Calculated with PBE in VASP, the maximum shift of a host atom and outward shift of the neighbours of 14 point defects in crystals that contain copper are collected in the table below.

| crystal | crystal structure | defect | max. shift of a host atom (Å) | mean outward shift of neighbours (Å) |
|---|---|---|---|---|
| RbCu4S3 | P4/mmm | Cu vacancy, cell of 31 atoms | 0.156 | -0.009 |
| Al3Cu | P4/mmm | Al-on-Cu antisite, cell of 32 atoms | 0.101 | 0.043 |
| TiAlCu | P3m1 | Cu-on-Ti antisite, cell of 27 atoms | 0.103 | -0.015 |
| Sr2CuO3 | Immm | Sr-on-Cu antisite, cell of 30 atoms | 0.254 | 0.195 |
| ScAlCu2O4 | P2/m | Cu-on-Sc antisite, cell of 32 atoms | 0.071 | -0.007 |
| MgCu2O4 | I4_1/a | Cu-on-Mg antisite, cell of 28 atoms | 0.127 | -0.016 |
| AlCu2Ag | P3m1 | Cu-on-Al antisite, cell of 36 atoms | 0.049 | -0.021 |
| Cu3P | P-3c1 | Cu-on-P antisite, cell of 24 atoms | 0.518 | 0.033 |
| Al7Cu | R-3m | Al-on-Cu antisite, cell of 32 atoms | 0.098 | 0.045 |
| Cu2ZnSnSe4 | I-42m | Cu-on-Sn antisite, cell of 32 atoms | 0.195 | -0.191 |
| Cu2Sb | P4/nmm | Cu vacancy (9-fold site), cell of 23 atoms | 0.079 | -0.032 |
| Na2CuAgO4 | Amm2 | Ag vacancy, +0.5% biaxial strain in the (100) plane, cell of 31 atoms | 0.319 | 0.044 |
| SrCu2Sb2 | P4/nmm | Cu-on-Sb antisite (5-fold site), cell of 30 atoms | 0.186 | -0.157 |
| Zn8Cu5 | I-43m | Zn vacancy (12-fold site), cell of 25 atoms | 0.422 | -0.105 |

Of all entries, the Sr-on-Cu antisite in Sr2CuO3 has the largest outward shift of the neighbours, at 0.195 Å, and the Cu-on-Sn antisite in Cu2ZnSnSe4 the smallest, at -0.191 Å. There is no clear link between maximum shift of a host atom and outward shift of the neighbours among these crystals. Averaged over the 4 crystals that contain oxygen, the outward shift of the neighbours is 0.054 Å. For the rest it is -0.041 Å.